Calculated mean nearest-neighbour distance and minimum direct gap for films with (110) faces

Here I have collected mean nearest-neighbour distance and minimum direct gap for 6 films with (110) faces. All values were calculated with PBE, using GPAW 26.7.0.

| crystal | crystal structure | film | mean nearest-neighbour distance (Å) | minimum direct gap (eV) |
|---|---|---|---|---|
| CsI(110) | – | 10 Å, Cs at the surface | 4.00 | 3.27 |
| KI(110) | CsCl type | 12.3 Å | 3.69 | 3.05 |
| Na2LiGaAs2(110) | Cmce | 13.9 Å | 2.69 | 0.78 |
| ZnTe(110) | zinc blende | 4.4 Å | 2.59 | 2.36 |
| AlP(110) | zinc blende | 7.7 Å | 2.35 | 1.82 |
| CdO(110) | zinc blende | 5.5 Å | 2.13 | 0.82 |

In most pairs of crystals, the one with the larger mean nearest-neighbour distance also has the larger minimum direct gap. For Na2LiGaAs2(110) and AlP(110) the order is different: Na2LiGaAs2(110) has the larger mean nearest-neighbour distance (2.69 Å versus 2.35 Å), while its minimum direct gap (0.78 eV) is smaller than that of AlP(110) (1.82 eV). Of all entries, CsI(110) shows the largest mean nearest-neighbour distance (4.00 Å) and CdO(110) the smallest (2.13 Å).